**Table of maximum zone-centre phonon frequency without LO shift, density and mean nearest-neighbour distance for crystals that contain zirconium**

This entry collects 11 crystals that contain zirconium. For each one I list the maximum zone-centre phonon frequency without LO shift, density and mean nearest-neighbour distance, calculated in SevenNet 0.13.0 at the SevenNet-l3i5 level. Some of these crystals exist only on paper, and nothing in these calculations tells me whether they can be made.

```
crystal     structure  max. phonon at Γ, no LO shift (cm⁻¹)  density (g/cm³)  mean nearest-neighbour distance (Å)
LuYZrTa          Pmm2                                   141             8.97                                3.102
Mg2ZrHfSi2      P-3m1                                   326             5.70                                2.737
ZrHf3Si8           Cm                                   403             7.13                                2.572
Zr2HfSiN2        Amm2                                   545             6.78                                2.246
Sr2ZrSnO6        Pmm2                                   742             5.55                                2.202
LiScZrHfO6        I-4                                   821             5.48                                2.145
SrZr2SnO6        Pmm2                                   690             5.35                                2.144
Zr2VWO8          Cmmm                                   788             6.06                                2.026
ZrSi3Ge2C2         Pm                                   815             4.33                                2.020
ZrSiC2         P6_3mc                                   715             4.30                                1.994
ZrSi4C5           I-4                                   764             3.86                                1.916
```

Of all rows, LuYZrTa shows the highest density, at 8.97 g/cm³. The lowest density belongs to ZrSi4C5, at 3.86 g/cm³. The mean nearest-neighbour distance and the density tend to rise together in this table, although a few rows break the pattern. I note Mg2ZrHfSi2 as an exception. Against Zr2HfSiN2, it has the larger mean nearest-neighbour distance (2.737 Å against 2.246 Å), while its density is lower (5.70 g/cm³ against 6.78 g/cm³). Sr2ZrSnO6 and Zr2VWO8 likewise do not fit. I get a larger mean nearest-neighbour distance for Sr2ZrSnO6 (2.202 Å) than for Zr2VWO8 (2.026 Å), and still the density of Sr2ZrSnO6 (5.55 g/cm³) is lower than that of Zr2VWO8 (6.06 g/cm³). Averaged over the 3 crystals that contain carbon, the density is 4.16 g/cm³. For the rest it is 6.38 g/cm³.